For 18 crystals that contain niobium, the density, formation energy and mean nearest-neighbour distance given here come from r2SCAN+SOC calculations run in the unnamed code. The mean atomic mass is not a calculated result but follows from the formula.

```
crystal             mean atomic mass (u)  density (g/cm³)  formation energy (eV/atom)  mean nearest-neighbour distance (Å)
Ti3NbN4 (Pmmm)                      36.6              6.2                       -1.74                               2.1162
ZrNb3N4 (I4/mmm)                    53.2              8.0                       -1.31                               2.2195
Nb4CN3 (Fmm2)                       53.2              8.0                       -1.09                               2.2253
Ta2Nb2CN (P3m1)                     95.6             11.6                       -0.81                               2.1786
TiNbAlC (P-3m1)                     44.9              5.2                       -0.73                               2.3285
Nb2Mo2CN3 (P3m1)                    54.0              8.5                       -0.73                               2.1770
Nb2W2CN3 (P3m1)                     75.9             12.0                       -0.70                               2.1724
NbMo3N4 (P-6m2)                     54.6              8.9                       -0.69                               2.1694
Nb3AlC2 (P6_3/mmc)                  55.0              6.8                       -0.68                               2.3059
TaNbSi (Fmmm)                      100.6             10.3                       -0.63                               2.6035
TiNbAl4 (Amm2)                      41.5              4.3                       -0.45                               2.7134
TiNbSi2Ge2 (F222)                   57.0              6.3                       -0.43                               2.5771
NbPt (NiAs type)                   144.0             12.6                       -0.24                               2.6807
TaNb2W5 (I4/mmm)                   160.7             16.1                       -0.06                               2.7816
TaNb3 (Fm-3m)                      114.9             10.6                        0.00                               2.8607
Nb2V (I4/mmm)                       78.9              8.0                        0.05                               2.7376
TaNb (R-3m)                        136.9             12.3                        0.10                               2.8324
Ta5Nb (R-3m)                       166.3             14.9                        0.10                               2.8262
```

The mean nearest-neighbour distance of TaNb3, 2.8607 Å, is the largest mean nearest-neighbour distance listed, while that of Ti3NbN4, 2.1162 Å, is the smallest mean nearest-neighbour distance. Crystals with a higher formation energy mostly have a larger mean nearest-neighbour distance as well, though not without exception. NbMo3N4 and Nb4CN3 go against this tendency: NbMo3N4 has the higher formation energy (-0.69 eV/atom against -1.09 eV/atom), yet its mean nearest-neighbour distance is smaller (2.1694 Å against 2.2253 Å).